Table of Fermi velocity and formation energy for crystals of space group I4/mmm

The table covers 9 crystals of space group I4/mmm. Each row gives the Fermi velocity and formation energy as calculated with optB88-vdW in CP2K.

```
crystal  mean Fermi velocity (×10⁵ m/s)  formation energy (eV/atom)
YAu2                                6.5                       -0.95
CaSi2                               6.1                        0.01
AuCl                                5.6                       -0.05
CaGe2                               5.4                       -0.28
WGe2                                4.5                        0.23
TaAu2                               3.7                       -0.01
TaAl3                               3.4                       -0.23
NbAu2                               3.3                       -0.07
HfAu2                               3.1                       -0.64
```

Of all entries, WGe2 has the highest formation energy (0.23 eV/atom), while the formation energy of YAu2 is lowest (-0.95 eV/atom). For this set, knowing the Fermi velocity tells you little about the formation energy.